# A comparison of Fermi velocity and density of states near the Fermi level in crystals that contain phosphorus

Calculations with PBEsol in Quantum ESPRESSO provided the Fermi velocity and density of states near the Fermi level of 6 crystals that contain phosphorus, which are presented in the following table. Structural relaxation was carried out beforehand with a different method, PBE. It should be added that the mean atomic mass follows from the formula alone and is not an outcome of the calculations.

| crystal | structure | mean atomic mass (u) | mean Fermi velocity (×10⁵ m/s) | DOS within 0.2 eV of the Fermi level (states/eV per atom) |
|---|---|---|---|---|
| Ir2P | antifluorite | 138.47 | 9.69 | 0.31 |
| SrPbP | P-6m2 | 108.60 | 6.56 | 0.34 |
| TaNbAsP | Imm2 | 94.94 | 3.39 | 0.17 |
| YPbPO | P4/mmm | 85.77 | 5.51 | 0.20 |
| TaNbP2 | Imm2 | 83.95 | 3.64 | 0.18 |
| Cr2AsP | P-6m2 | 52.47 | 3.16 | 0.67 |

Crystals with a higher mean atomic mass tend to have a higher Fermi velocity as well, although the trend is not without exceptions. One departure from the trend concerns TaNbAsP and YPbPO. With 94.94 u against 85.77 u, TaNbAsP has the higher mean atomic mass, but its Fermi velocity (3.39 ×10⁵ m/s) is lower than that of YPbPO (5.51 ×10⁵ m/s). The highest Fermi velocity in the table belongs to Ir2P, with 9.69 ×10⁵ m/s. At the other end of the range lies Cr2AsP, with 3.16 ×10⁵ m/s.